A table of minimum direct gap and ionisation energy for sheets that contain selenium

The following table gives 10 sheets that contain selenium together with their minimum direct gap and ionisation energy, as obtained from HSE06 calculations run in VASP. Keep in mind that a different method, r2SCAN+D3(BJ), was used to relax the crystal structures before these calculations were done.

```
crystal,form,minimum direct gap (eV),ionisation energy (eV)
Hf2TiSe3S3,2 layers,1.0,6.12
Sb2Se3,3 layers,0.5,5.41
WMoTeSe3,2 layers,1.7,4.96
In2SeS,single layer,2.7,6.64
Sb2TeSe2,"parallel, Se over Te",0.9,5.54
WMoSe3S,2 layers,2.0,5.30
GaSe,"turned 180°, Se over a hollow",2.5,5.91
ZrSn3Se8,2 layers,1.0,6.61
MoTeSe,2 layers,1.7,5.32
TiSn3SeS7,single layer,1.3,7.04
```

The minimum direct gap ranges from 0.5 eV for Sb2Se3 up to 2.7 eV for In2SeS. If you compare the ionisation energy with the minimum direct gap crystal by crystal, no clear trend appears.